## Computed net spin moment per atom and density of states near the Fermi level for films with (001) faces

The table lists the net spin moment per atom and density of states near the Fermi level of 12 films with (001) faces, calculated with PBEsol in SIESTA 5.4.2. All structures had been relaxed with PBE prior to these calculations.

\begin{tabular}{lrrrr}
\hline
crystal & crystal structure & film & net moment per atom (μB) & DOS within 0.2 eV of the Fermi level (states/eV per atom) \\
\hline
Ni3Pd2(001) & Immm & 6.8 Å & 0.582 & 1.82 \\
Ni(001) & fcc & 5.3 Å & 0.719 & 1.70 \\
Fe(001) & bcc & 4.3 Å & 2.835 & 1.22 \\
AlCo2Cu2(001) & I4/mmm & 14.6 Å & 0.304 & 1.16 \\
Ti3Al2Cu(001) & P2/m & 13.6 Å & 0.196 & 1.00 \\
ZrTiCu2(001) & – & 12 Å, Zr at the surface & 0.000 & 0.95 \\
FeGe(001) & P2\_13 & 4.7 Å & 1.067 & 0.77 \\
MnGe(001) & P2\_13 & 7.1 Å & 1.231 & 0.70 \\
CoSe2(001) & Pa-3 & 8.8 Å & 0.142 & 0.52 \\
MnCu5(001) & P2/m & 6.3 Å & 0.657 & 0.46 \\
TiV3O8(001) & Immm & 9.8 Å & 0.250 & 0.39 \\
Cr3Se4(001) & C2/m & 17.2 Å & 1.429 & 0.37 \\
\hline
\end{tabular}

Knowing the density of states near the Fermi level of a crystal in this table says little about its net spin moment per atom.